I calculated the minimum direct gaps of 18 crystals of space group P3m1 with PBE+D3(BJ), running Quantum ESPRESSO 7.5, and set out the values in the table below. Before these calculations, I relaxed the structures with a different method, PBEsol. Note that only the mean atomic mass is not calculated here: it is determined by the formula.

```
crystal      mean atomic mass (u)  minimum direct gap (eV)
MgZn2O3                     33.84                      1.3
Al2GaP3                     36.10                      2.1
GaAlP2                      39.66                      1.7
MgZnCdO3                    41.68                      1.1
Al3As2P                     43.63                      2.1
Al2GaAs2P                   50.75                      1.4
Zn3SeS2                     56.54                      1.6
GaInP2                      61.62                      0.7
Be2Cd4Se3S3                 66.73                      1.1
Zn2HgSeS2                   79.07                      0.6
Cd3HgS4                     83.26                      0.6
GaAlSb2                     85.06                      0.2
Li3Ag3I5Br                  88.24                      1.6
Al2InSb3                    89.01                      0.8
Cd6Se5S                     91.78                      0.6
Cd2HgSeS2                   94.75                      0.2
Cd4Pb2Se3S3                 99.76                      1.2
ZnCdHgTe3                  126.86                      0.2
```

On the whole, crystals with a higher mean atomic mass have a smaller minimum direct gap, although there are exceptions. I note an exception in Cd4Pb2Se3S3 and Zn2HgSeS2. Although Cd4Pb2Se3S3 has a higher mean atomic mass (99.76 u) than Zn2HgSeS2 (79.07 u), its minimum direct gap of 1.2 eV is larger than the 0.6 eV found for Zn2HgSeS2. Among the crystals that contain mercury, of which there are 4, the minimum direct gap averages 0.4 eV, while among the rest it averages 1.2 eV.